The density, minimum optical phonon frequency and volume per atom of crystals that contain nitrogen

Calculations with HSEsol in the unnamed code give the density, minimum optical phonon frequency and volume per atom of the 8 crystals that contain nitrogen listed below.

```
crystal  structure  density (g/cm³)  min. optical phonon at Γ (cm⁻¹)  volume per atom (Å³)
Hf2N     CdI2 type            13.48                              121                  15.2
CuBC4N4      P-43m             1.89                               87                  15.6
Y3CdN        Pm-3m             5.97                              104                  21.9
Y3CuN        Pm-3m             5.49                               66                  20.8
Zr2N     CdI2 type             6.79                              163                  16.0
Y3MgN        Pm-3m             4.47                              115                  22.7
Y3ZnN        Pm-3m             5.43                               94                  21.2
NbN        WC type             8.46                              563                  10.5
```

Of all entries, NbN shows the highest minimum optical phonon frequency and Y3CuN the lowest minimum optical phonon frequency. Crystals with a higher minimum optical phonon frequency mostly have a higher density as well. The tendency does not hold for Y3MgN and Y3CuN. The minimum optical phonon frequency of Y3MgN is higher (115 cm⁻¹ against 66 cm⁻¹), but its density is lower (4.47 g/cm³ against 5.49 g/cm³). For the minimum optical phonon frequency, the mean is 95 cm⁻¹ over the 4 crystals that contain yttrium and 234 cm⁻¹ over all others.